### A comparison of Fermi velocity and maximum atomic spin moment across crystals that contain cobalt

For 12 crystals that contain cobalt, the Fermi velocity and maximum atomic spin moment were calculated with WC, using GPAW, and the results are collected in the following table. The geometries were not optimised in this step, having previously been relaxed with PBE.

| crystal | mean Fermi velocity (×10⁵ m/s) | max. spin moment of an atom (μB) |
|---|---|---|
| FeCoAgPb (F-43m) | 2.94 | 2.86 |
| FeCoNiPt (Pmmm) | 3.32 | 2.85 |
| FeCo2Pd (P4mm) | 3.32 | 2.77 |
| FeCo2Ge (Heusler) | 2.59 | 2.76 |
| Fe2CoNi (P4/mmm) | 2.34 | 2.73 |
| TiFeCoPt (P4mm) | 2.10 | 2.16 |
| CoRh (CsCl type) | 2.85 | 2.03 |
| Co2NiAg (P4mm) | 2.85 | 1.73 |
| MnCo2Ni (P4mm) | 2.01 | 1.69 |
| CoAg2Pb (Heusler) | 2.72 | 1.62 |
| AlCoAg2 (Heusler) | 2.68 | 1.29 |
| Al2CoRh (P4/mmm) | 3.57 | 0.28 |

The maximum atomic spin moment and the Fermi velocity show no discernible correlation here. A similar maximum atomic spin moment does not guarantee a similar Fermi velocity: FeCo2Pd and Fe2CoNi, at 2.77 μB and 2.73 μB, have a Fermi velocity of 3.32 ×10⁵ m/s and 2.34 ×10⁵ m/s respectively.